Calculated substitution energy and maximum gap near the Fermi level of point defects in crystals that contain gallium

So far, 17 point defects in crystals that contain gallium have been calculated with PBEsol in the unnamed code, and their substitution energy and maximum gap near the Fermi level are listed in the table.

| crystal | crystal structure | defect | substitution energy (eV) | max. gap near the Fermi level (eV) |
|---|---|---|---|---|
| Sc3Ga2InN6 | Cm | O-doped, cell of 24 atoms | -2.28 | 1.369 |
| AlGaIn2N4 | P2_1 | Zn-doped, cell of 32 atoms | 2.34 | 0.850 |
| ScGaIn2O6 | R3 | Sn-doped, cell of 40 atoms | 1.00 | 2.173 |
| AlGa3In2N6 | P3m1 | P-doped, cell of 48 atoms | 1.80 | 0.420 |
| Ca2Ga2O5 | Ima2 | Se-doped, cell of 36 atoms | 4.87 | 1.928 |
| AlGa5P6 | C222 | Si-doped, cell of 24 atoms | 1.75 | 1.106 |
| ZnGa2O4 | spinel | Ge-doped, cell of 28 atoms | 2.29 | 1.085 |
| GaIn3P4 | Amm2 | Ti-doped, cell of 32 atoms | -0.08 | 0.830 |
| Al4Ga4As3P5 | Cm | Si-doped, cell of 32 atoms | 2.01 | 0.974 |
| AlGa3As2P2 | Cm | Cd-doped, cell of 32 atoms | 1.37 | 0.955 |
| GaN | zinc blende | Co-doped, cell of 32 atoms | 3.19 | 0.952 |
| Ga2O3 | C2/m | Rh-doped, cell of 30 atoms | 3.11 | 0.942 |
| Al2GaInN4 | Cm | Mg-doped, cell of 32 atoms | 2.89 | 1.805 |
| Ga4AsP3 | Amm2 | Zn-doped, cell of 32 atoms | 0.80 | 1.076 |
| InGaZnO4 | R3m | Ir-doped, cell of 28 atoms | 6.09 | 0.715 |
| GaIn3AsP3 | Cm | Zn-doped, cell of 32 atoms | 0.52 | 0.480 |
| Ga2S3 | Cc | Pb-doped, cell of 30 atoms | 2.05 | 1.049 |

Across these crystals, substitution energy does not follow maximum gap near the Fermi level in any obvious way. Among these crystals, Sn-doped ScGaIn2O6 has the largest maximum gap near the Fermi level (2.173 eV) and P-doped AlGa3In2N6 the smallest (0.420 eV).

Each defect is neutral, and its energy is for atoms exchanged with the pure elements.